## Crystals of space group Fm-3m, mean nearest-neighbour distance and elastic constant C11

This entry collects mean nearest-neighbour distance and elastic constant C11 of 9 crystals of space group Fm-3m. We calculated everything with SevenNet-0, using SevenNet 0.13.0.

```
crystal     mean nearest-neighbour distance (Å)  C11 (GPa)
Cs2AgAsCl6                                 2.80      21.49
Rb2TeBrF6                                  2.43      35.16
Li3As                                      2.65      54.60
Rb2ScInF6                                  2.35      72.69
Ba2TlReO6                                  2.22     124.06
Sr2CuTeO6                                  2.14     126.72
SrZrRu2O6                                  2.13     269.65
NbVAg2O6                                   2.10     287.79
CaTa2O6                                    2.08     452.46
```

There is a general tendency for a larger mean nearest-neighbour distance to come with a lower elastic constant C11. Compare Li3As with Rb2TeBrF6: mean nearest-neighbour distance is 2.65 Å and 2.43 Å, elastic constant C11 is 54.60 GPa and 35.16 GPa. So Li3As has the larger mean nearest-neighbour distance but the higher elastic constant C11. Cs2AgAsCl6 comes out with the largest mean nearest-neighbour distance, 2.80 Å. The smallest mean nearest-neighbour distance belongs to CaTa2O6, at 2.08 Å.